Using mBJ in VASP 6.6.1, we calculated the minimum direct gaps of 12 crystals of two elements, which the table below summarizes. The crystal structures had been relaxed with r2SCAN before these calculations. The column of mean atomic mass is determined by the formula, not by the calculations.

| crystal | mean atomic mass (u) | minimum direct gap (eV) |
|---|---|---|
| PbS (NiAs type) | 120 | 0.7 |
| SiGe2 (Imma) | 58 | 1.0 |
| InI (Cmcm) | 121 | 1.7 |
| BaSe3 (P-42_1m) | 94 | 1.7 |
| Mg3As2 (P4_2/nmc) | 45 | 2.0 |
| WO3 (ReO3 type) | 58 | 2.6 |
| TiO2 (rutile) | 27 | 2.7 |
| AlP (zinc blende) | 29 | 4.2 |
| MgS (R3m) | 28 | 5.1 |
| ZrO2 (Pnma) | 41 | 5.3 |
| Y2O3 (R-3c) | 45 | 6.2 |
| SiO2 (C222_1) | 20 | 9.0 |

The minimum direct gap spans from 0.7 eV for PbS to 9.0 eV for SiO2. A higher mean atomic mass is, in most cases, accompanied by a smaller minimum direct gap. The trend does not hold for Y2O3 and TiO2. Although the mean atomic mass of Y2O3 is higher (45 u compared with 27 u), its minimum direct gap is larger, at 6.2 eV against 2.7 eV. The 5 crystals that contain oxygen have a mean minimum direct gap of 5.2 eV, compared with 2.3 eV for the others.